## Films with (11-20) faces that contain lithium: density of states near the Fermi level, band gap and mean nearest-neighbour distance

This table covers 8 films with (11-20) faces that contain lithium. It shows density of states near the Fermi level, band gap and mean nearest-neighbour distance. These were computed with PBEsol, using GPAW.

```
crystal            crystal structure                    film  DOS within 0.2 eV of the Fermi level (states/eV per atom)  band gap (eV)  mean nearest-neighbour distance (Å)
Li3Sc2(11-20)                      –  8 Å, Sc at the surface                                                      1.988           0.00                               2.9838
Li(11-20)                          –  8 Å, Li at the surface                                                      0.554           0.00                               2.9809
LiCdSn(11-20)               P6_3/mmc                   4.8 Å                                                      0.481           0.00                               2.9164
LiGaSnAs2(11-20)                   –  8 Å, Ga at the surface                                                      0.275           0.00                               2.6045
LiIr(11-20)                  WC type                   6.6 Å                                                      0.976           0.00                               2.5658
CaLiAl4Si4(11-20)                  –  8 Å, Li at the surface                                                      0.421           0.00                               2.5584
Li4AlCu2Ag(11-20)               R-3m                   6.4 Å                                                      0.441           0.00                               2.4839
Li2Si(11-20)                    R-3m                   4.3 Å                                                      0.275           0.00                               2.4513
```

Li3Sc2(11-20) has the largest mean nearest-neighbour distance, at 2.9838 Å. Li2Si(11-20) has the smallest, at 2.4513 Å. Sort the crystals by mean nearest-neighbour distance. The density of states near the Fermi level then mostly rises along the list. So a larger mean nearest-neighbour distance tends to go with a higher density of states near the Fermi level. LiGaSnAs2(11-20) and Li4AlCu2Ag(11-20) are one exception. The mean nearest-neighbour distance of LiGaSnAs2(11-20) is larger (2.6045 Å against 2.4839 Å). But its density of states near the Fermi level is lower (0.275 states/eV per atom against 0.441 states/eV per atom). The mean nearest-neighbour distance of Li3Sc2(11-20) is 2.9838 Å. For Li(11-20), it is 2.9809 Å, nearly the same. But the density of states near the Fermi level values are 1.988 states/eV per atom and 0.554 states/eV per atom.